Crystals of space group Cm, calculated effective hole mass and band gap

The table lists the effective hole mass and band gap of 11 crystals of space group Cm, calculated with WC in GPAW. Structural relaxation preceded these calculations and was performed with PBEsol.

```
crystal      hole mass (mₑ)  band gap (eV)
AlGaO3                3.374           3.12
AlGaB2N4              0.673           3.96
SiGeSnN4              0.656           1.09
AlGa2B3N6             0.625           2.93
Sc2GaIn3N6            0.438           1.09
Zn2SO                 0.429           1.18
Al2Ga3AsP4            0.261           1.35
AlGaInP3              0.240           1.45
Si9Ge2Sn              0.174           0.31
Mg2ZnHg2Te5           0.164           0.64
Al2GaSb2As            0.141           0.76
```

In general, the band gap is larger where the effective hole mass is larger. Contrary to this tendency, the band gap of SiGeSnN4 (1.09 eV) is smaller than that of AlGaInP3 (1.45 eV), even though the effective hole mass of SiGeSnN4 (0.656 mₑ) is larger than that of AlGaInP3 (0.240 mₑ). The band gap is largest for AlGaB2N4, at 3.96 eV, and smallest for Si9Ge2Sn, at 0.31 eV. The 6 crystals in the table that contain aluminium differ in mean band gap from the others: 2.26 eV compared with 0.86 eV.